# Computed band gap and effective electron mass of crystals that contain sodium

For 6 crystals that contain sodium, band gap and effective electron mass were computed with optB88-vdW, using CP2K 2026.2, and are collected below. Relaxation of the structures was done separately, with r2SCAN, ahead of these runs. The mean atomic mass is not a calculated result but follows directly from the formula.

```
crystal     structure  band gap (eV)  electron mass (mₑ)  mean atomic mass (u)
Rb2NaSbCl6      Fm-3m            3.1                0.56                 52.84
NaSbO3           Cmcm            1.1                0.46                 38.55
Na2PdC2         P-3m1            0.8                0.22                 35.28
NaCNO             R3m            4.4                0.64                 16.25
Na5LiC6          Imm2            3.6                0.82                 16.16
NaLi2C3          Imm2            3.6                0.79                 12.15
```

Na5LiC6 has the largest effective electron mass of the set, 0.82 mₑ, while the smallest effective electron mass is that of Na2PdC2, 0.22 mₑ. Set side by side, band gap and effective electron mass mostly move in the same direction, a larger band gap going with a larger effective electron mass. Compared with Na5LiC6, NaCNO has a larger band gap, 4.4 eV against 3.6 eV, and nevertheless a smaller effective electron mass, 0.64 mₑ against 0.82 mₑ.